The table below lists the minimum direct gap, electron affinity and mean nearest-neighbour distance of 8 films that contain germanium, all calculated with r2SCAN in the unnamed code.

| crystal | crystal structure | film | minimum direct gap (eV) | electron affinity (eV) | mean nearest-neighbour distance (Å) |
|---|---|---|---|---|---|
| GeSn4Te5(100) | I4 | 9.8 Å | 0.966 | 3.631 | 2.88 |
| Sc2Ge2Te4Se(010) | Cm | 5.8 Å | 1.762 | 3.649 | 2.69 |
| MgAg2GeTe4(100) | I-42m | 9.5 Å | 0.599 | 4.865 | 2.63 |
| Zr2Ge4SO11(10-11) | – | 12 Å, S at the surface | 2.985 | 3.772 | 1.89 |
| MgGeO3(0001) | R-3 | 13.9 Å | 4.738 | 1.220 | 1.89 |
| LiGe2N3(110) | Cmc2_1 | 9.6 Å | 2.958 | 2.986 | 1.83 |
| HfGeO4(101) | I4_1/a | 13.2 Å | 4.208 | 2.330 | 1.82 |
| GeO2(101) | P4_12_12 | 8.2 Å | 4.145 | 4.851 | 1.75 |

On the whole, the mean nearest-neighbour distance runs against the minimum direct gap, with crystals of larger minimum direct gap mostly showing a smaller mean nearest-neighbour distance. The trend does not hold for every pair. For MgGeO3(0001) the minimum direct gap is 4.738 eV, larger than the 4.145 eV of GeO2(101), but the mean nearest-neighbour distance of MgGeO3(0001) is 1.89 Å, which is larger than the 1.75 Å found for GeO2(101). Of the crystals listed, GeSn4Te5(100) has the largest mean nearest-neighbour distance (2.88 Å), while the smallest mean nearest-neighbour distance belongs to GeO2(101) (1.75 Å).